Here we turn to 8 crystals of two elements, whose density of states near the Fermi level, formation energy and volume per atom were calculated with PBE. All calculations were made in the unnamed code, and the table below sets out the results.

| crystal | DOS within 0.2 eV of the Fermi level (states/eV per atom) | formation energy (eV/atom) | volume per atom (Å³) |
|---|---|---|---|
| Li5Al4 (P-3m1) | 0.147 | −0.20 | 16.033 |
| AlAu (P2_1/m) | 0.237 | −0.41 | 17.546 |
| Ge3C (P-6m2) | 0.257 | 0.58 | 18.036 |
| In2F (CdI2 type) | 0.312 | −0.97 | 21.800 |
| CdTe (rock salt) | 0.436 | −0.28 | 28.725 |
| TaW2 (CdI2 type) | 0.448 | −0.08 | 16.696 |
| GaAs (rock salt) | 0.577 | −0.03 | 19.597 |
| Ni2Si (antifluorite) | 0.709 | −0.40 | 12.539 |

The highest formation energy in the table belongs to Ge3C (0.58 eV/atom), the lowest to In2F (−0.97 eV/atom). In this set of crystals, knowing the formation energy tells us little about the density of states near the Fermi level. The two show no clear connection.